# Calculated surface energy and mean nearest-neighbour distance for films that contain phosphorus

Each row is one of 16 films that contain phosphorus. The surface energy and mean nearest-neighbour distance come from calculations with PET-OMAD-S. The program was UPET.

| crystal | crystal structure | film | surface energy (J/m²) | mean nearest-neighbour distance (Å) |
|---|---|---|---|---|
| In2PN(11-20) | P3m1 | 3.8 Å | 0.47 | 2.1516 |
| Al4SbAsP2(11-20) | R3m | 6.0 Å | 0.80 | 2.3948 |
| Al3Ga2AsP4(11-20) | R3m | 5.8 Å | 0.95 | 2.3455 |
| In3Sb2P(100) | I-4m2 | 6.8 Å | 0.49 | 2.6845 |
| In2AsP(11-20) | R3m | 6.3 Å | 0.63 | 2.5665 |
| MoP2(100) | C2/m | 11.1 Å | 1.70 | 2.3919 |
| Ga2SbP(11-20) | R3m | 6.1 Å | 0.58 | 2.4145 |
| BP(110) | zinc blende | 6.4 Å | 2.23 | 1.9027 |
| GaSbP6(11-20) | R3m | 10.9 Å | 0.41 | 2.2915 |
| AlGaPN(010) | Cm | 5.2 Å | 1.02 | 1.9820 |
| AlIn3As2P2(010) | Cm | 10.4 Å | 0.64 | 2.4736 |
| HfP(001) | rock salt | 13.1 Å | 0.80 | 2.5375 |
| Ga3As2P(100) | I-4m2 | 8.0 Å | 0.70 | 2.3876 |
| TaNbP2(11-20) | P-6m2 | 6.6 Å | 2.48 | 2.4714 |
| NbP(11-20) | WC type | 8.2 Å | 2.43 | 2.4816 |
| SnP(100) | I4mm | 7.7 Å | 0.75 | 2.6077 |

Of all the crystals here, TaNbP2(11-20) has the highest surface energy: 2.48 J/m². At the other end sits GaSbP6(11-20), with 0.41 J/m². These crystals show no clear relation between mean nearest-neighbour distance and surface energy. MoP2(100) has a mean nearest-neighbour distance of 2.3919 Å, and Ga3As2P(100) one of 2.3876 Å. That is nearly the same. Yet the surface energy is 1.70 J/m² for MoP2(100) and 0.70 J/m² for Ga3As2P(100).